# Results for crystals of space group P-6: lattice parameter c and maximum zone-centre phonon frequency without LO shift

Calculated lattice parameter c and maximum zone-centre phonon frequency without LO shift (method PBE, code unnamed) are tabulated for 13 crystals of space group P-6.

\begin{tabular}{lrr}
\hline
crystal & c (Å) & max. phonon at Γ, no LO shift (cm⁻¹) \\
\hline
CaZnGeSe3 & 3.676 & 175.83 \\
CaMgGeSe3 & 3.712 & 205.47 \\
CaCuGeSe3 & 3.743 & 251.65 \\
CaHgGeSe3 & 4.434 & 296.62 \\
Zr3Sn3N8 & 3.500 & 757.16 \\
Hf3Sn3N8 & 3.486 & 772.53 \\
Ti3Sn3N8 & 3.376 & 792.91 \\
Ge3Sn3N8 & 3.280 & 818.58 \\
Hf3Ge3N8 & 3.282 & 839.44 \\
Ti3Si3N8 & 3.052 & 929.67 \\
Zr3Si3N8 & 3.171 & 931.84 \\
Hf3Si3N8 & 3.167 & 941.81 \\
Si3Ge3N8 & 3.017 & 958.42 \\
\hline
\end{tabular}

Crystals with a larger lattice parameter c tend to have a lower maximum zone-centre phonon frequency without LO shift. The trend does not hold for CaHgGeSe3 compared with CaZnGeSe3. With a lattice parameter c of 4.434 Å against 3.676 Å, CaHgGeSe3 still has the higher maximum zone-centre phonon frequency without LO shift, 296.62 cm⁻¹ against 175.83 cm⁻¹.